Using UPET with PET-OMat-S, we obtained the transverse speed of sound, formation energy and elastic constant C12 of 14 crystals of space group P3m1, listed in the table below.

| crystal | transverse speed of sound (km/s) | formation energy (eV/atom) | C12 (GPa) |
|---|---|---|---|
| Mg5HgTe4Se2 | 1.71 | -0.8276 | 31 |
| Ta2Mo3CN4 | 4.05 | -0.6373 | 205 |
| NiCuSn3 | 1.09 | 0.0146 | 59 |
| Al3CuAg | 2.02 | -0.0581 | 82 |
| NbWMo2Si2C2 | 3.62 | -0.1537 | 178 |
| VMoAs2 | 3.51 | -0.3232 | 76 |
| NiCuPt | 2.42 | -0.0334 | 138 |
| V3WSi2C2 | 4.01 | -0.4334 | 119 |
| HfMo2CN2 | 2.87 | -0.5561 | 178 |
| NiRhRu | 3.37 | 0.0950 | 157 |
| Ti3Ta5C4 | 1.47 | -0.5510 | 239 |
| Mg2HgTe2S | 1.74 | -0.7427 | 29 |
| CoCu2Ru | 2.80 | 0.1592 | 127 |
| Co2Ni3Pd | 3.07 | 0.0575 | 131 |

We find no clear link between the formation energy and the elastic constant C12 for this set of crystals. No crystal in the table exceeds the formation energy of CoCu2Ru, and none falls below that of Mg5HgTe4Se2.